In VASP, we ran PBEsol calculations on 15 crystals of space group P4/mmm. The table holds the resulting elastic constant C12, elastic constant C33, elastic constant C13 and density of states near the Fermi level.

```json
[
  {"crystal": "Al2Rh", "C12 (GPa)": 42.9, "C33 (GPa)": 342.58, "C13 (GPa)": 77.74, "DOS within 0.2 eV of the Fermi level (states/eV per atom)": 0.41},
  {"crystal": "Nb3AlRu2", "C12 (GPa)": 102.4, "C33 (GPa)": 249.12, "C13 (GPa)": 144.98, "DOS within 0.2 eV of the Fermi level (states/eV per atom)": 0.78},
  {"crystal": "CdHgS2", "C12 (GPa)": 64.3, "C33 (GPa)": 123.81, "C13 (GPa)": 63.07, "DOS within 0.2 eV of the Fermi level (states/eV per atom)": 0.26},
  {"crystal": "Zn2SeS", "C12 (GPa)": 65.4, "C33 (GPa)": 144.42, "C13 (GPa)": 61.73, "DOS within 0.2 eV of the Fermi level (states/eV per atom)": 0.22},
  {"crystal": "Ta2PtW", "C12 (GPa)": 170.6, "C33 (GPa)": 335.50, "C13 (GPa)": 238.15, "DOS within 0.2 eV of the Fermi level (states/eV per atom)": 0.79},
  {"crystal": "Al3Rh2Ru", "C12 (GPa)": 131.7, "C33 (GPa)": 379.99, "C13 (GPa)": 134.39, "DOS within 0.2 eV of the Fermi level (states/eV per atom)": 0.27},
  {"crystal": "AgRu3", "C12 (GPa)": 130.6, "C33 (GPa)": 322.37, "C13 (GPa)": 190.98, "DOS within 0.2 eV of the Fermi level (states/eV per atom)": 1.28},
  {"crystal": "AlCuIr2", "C12 (GPa)": 122.2, "C33 (GPa)": 354.66, "C13 (GPa)": 211.10, "DOS within 0.2 eV of the Fermi level (states/eV per atom)": 0.95},
  {"crystal": "TiMoN2", "C12 (GPa)": 357.4, "C33 (GPa)": 644.94, "C13 (GPa)": 161.25, "DOS within 0.2 eV of the Fermi level (states/eV per atom)": 0.57},
  {"crystal": "Nb5WMo4", "C12 (GPa)": 157.0, "C33 (GPa)": 405.47, "C13 (GPa)": 150.27, "DOS within 0.2 eV of the Fermi level (states/eV per atom)": 0.64},
  {"crystal": "NiPtRu2", "C12 (GPa)": 203.1, "C33 (GPa)": 420.31, "C13 (GPa)": 240.37, "DOS within 0.2 eV of the Fermi level (states/eV per atom)": 1.65},
  {"crystal": "Mn6ZnGeC2", "C12 (GPa)": 127.8, "C33 (GPa)": 347.22, "C13 (GPa)": 86.96, "DOS within 0.2 eV of the Fermi level (states/eV per atom)": 0.78},
  {"crystal": "FeCo2Pt3", "C12 (GPa)": 106.9, "C33 (GPa)": 344.05, "C13 (GPa)": 180.27, "DOS within 0.2 eV of the Fermi level (states/eV per atom)": 1.03},
  {"crystal": "Zn3BN3", "C12 (GPa)": 82.7, "C33 (GPa)": 277.74, "C13 (GPa)": 83.91, "DOS within 0.2 eV of the Fermi level (states/eV per atom)": 0.07},
  {"crystal": "BeNiPt2", "C12 (GPa)": 168.6, "C33 (GPa)": 255.05, "C13 (GPa)": 217.55, "DOS within 0.2 eV of the Fermi level (states/eV per atom)": 0.88}
]
```

As a tendency, a crystal with a higher elastic constant C13 also has a higher density of states near the Fermi level. Not every pair fits. Take Ta2PtW (elastic constant C13 238.15 GPa, density of states near the Fermi level 0.79 states/eV per atom) and AgRu3 (elastic constant C13 190.98 GPa, density of states near the Fermi level 1.28 states/eV per atom): Ta2PtW has the higher elastic constant C13, yet its density of states near the Fermi level is lower. If you split the table into the 4 crystals that contain platinum and the rest, the mean density of states near the Fermi level is 1.09 states/eV per atom for the first group and 0.57 states/eV per atom for the second.